We calculated the band gaps of 7 crystals that contain calcium. The method was PBE0, and the program was the unnamed code. The results fill the table below. A separate method, PBEsol, was used earlier to relax the crystal structures. The mean atomic mass is simply worked out from the chemical formula, not from the calculations.

<table>
<tr><th>crystal</th><th>mean atomic mass (u)</th><th>band gap (eV)</th></tr>
<tr><td>CaSc2ZrO6 (P4/mmm)</td><td>31.7</td><td>3.3</td></tr>
<tr><td>Ca2VN3 (C2/c)</td><td>28.9</td><td>3.5</td></tr>
<tr><td>BaCaTi2O6 (P4/mmm)</td><td>36.9</td><td>4.0</td></tr>
<tr><td>BaCaTi2O6 (Fm-3m)</td><td>36.9</td><td>4.1</td></tr>
<tr><td>Ca2SnO4 (P2_1/c)</td><td>37.6</td><td>4.9</td></tr>
<tr><td>Ca2GeO4 (P2_1/c)</td><td>31.0</td><td>6.5</td></tr>
<tr><td>Ca2SiO4 (P2_1/c)</td><td>24.6</td><td>7.3</td></tr>
</table>

There is no obvious pattern between the band gap and the mean atomic mass in these data. The band gap ranges from 3.3 eV for CaSc2ZrO6 up to 7.3 eV for Ca2SiO4. The band gap drops steadily in the series Ca2SiO4 7.3 eV, Ca2GeO4 6.5 eV, Ca2SnO4 4.9 eV. Each step replaces one element with the next one down the same group.